# Calculated formation energy and band gap of crystals of space group R3

Here we look at 10 crystals of space group R3. For each one, r2SCAN+rVV10 calculations in VASP 6.6.1 gave the formation energy and band gap shown in the table. Calculations like these do not tell us whether all of these crystals can be made. Some of them exist only on paper.

```
crystal      formation energy (eV/atom)  band gap (eV)
Mn2P2Se3S3                        -0.62           1.70
Ru4Si3Ge                          -0.56           0.24
Ni2P2Se3S3                        -0.38           1.30
Ni2Sb2Se3S3                       -0.23           0.00
Mg2SiGeO6                         -2.76           5.54
Ni2As2Se3S3                       -0.16           0.00
NbSn2BiO6                         -1.85           2.02
GeSn3O6                           -1.64           2.86
PdIClO8                           -0.01           0.00
Ni2Bi2Se3S3                       -0.28           0.00
```

Compare the band gap and formation energy columns: a larger band gap tends to go with a lower formation energy. Not every pair follows this. For Ni2P2Se3S3 and Ru4Si3Ge the band gap is 1.30 eV and 0.24 eV, and the formation energy is -0.38 eV/atom and -0.56 eV/atom, so Ni2P2Se3S3 has the larger band gap but the higher formation energy. Mean band gap: 2.88 eV for the 3 crystals that contain germanium, 0.72 eV for all others.